Listed below are the maximum atomic spin moments of 16 crystals that contain platinum, as calculated with r2SCAN in VASP 6.6.1. These calculations start from structures that had already been relaxed with PBEsol. Unlike the other columns, the mean atomic mass was not calculated but taken from the formula.

```json
[
  {"crystal": "GdPt2 (cubic Laves)", "max. spin moment of an atom (μB)": 6.802, "mean atomic mass (u)": 182.5},
  {"crystal": "FeCoNi2Pt4 (Pmmm)", "max. spin moment of an atom (μB)": 3.331, "mean atomic mass (u)": 126.6},
  {"crystal": "Fe5Co3Pt2 (P4/mmm)", "max. spin moment of an atom (μB)": 3.248, "mean atomic mass (u)": 84.6},
  {"crystal": "MnFe7Ni5Pt (P4mm)", "max. spin moment of an atom (μB)": 3.098, "mean atomic mass (u)": 66.7},
  {"crystal": "Fe3CoNiPt (P4mm)", "max. spin moment of an atom (μB)": 3.084, "mean atomic mass (u)": 80.0},
  {"crystal": "Fe3Co2Pt (P-3m1)", "max. spin moment of an atom (μB)": 3.078, "mean atomic mass (u)": 80.1},
  {"crystal": "FeCoPt (Imm2)", "max. spin moment of an atom (μB)": 3.022, "mean atomic mass (u)": 103.3},
  {"crystal": "CoNi3PdPt3 (P-4m2)", "max. spin moment of an atom (μB)": 2.189, "mean atomic mass (u)": 115.8},
  {"crystal": "Co4PdPt2Rh (P2/m)", "max. spin moment of an atom (μB)": 2.074, "mean atomic mass (u)": 104.4},
  {"crystal": "CoNi2Pt2 (R3m)", "max. spin moment of an atom (μB)": 1.989, "mean atomic mass (u)": 113.3},
  {"crystal": "Co2Ni2Pt (R3m)", "max. spin moment of an atom (μB)": 1.986, "mean atomic mass (u)": 86.1},
  {"crystal": "CoCu4Pt (R-3m)", "max. spin moment of an atom (μB)": 1.934, "mean atomic mass (u)": 84.7},
  {"crystal": "Cr2PtW (Ama2)", "max. spin moment of an atom (μB)": 1.720, "mean atomic mass (u)": 120.7},
  {"crystal": "FePt3B4 (Cm)", "max. spin moment of an atom (μB)": 1.282, "mean atomic mass (u)": 85.5},
  {"crystal": "Al8Co3Cu3Pt2 (Pmm2)", "max. spin moment of an atom (μB)": 0.887, "mean atomic mass (u)": 60.8},
  {"crystal": "Ni5Pt (P-3m1)", "max. spin moment of an atom (μB)": 0.815, "mean atomic mass (u)": 81.4}
]
```

No clear connection between mean atomic mass and maximum atomic spin moment can be seen in these data. Of all entries, GdPt2 has the largest maximum atomic spin moment (6.802 μB) and Ni5Pt the smallest (0.815 μB).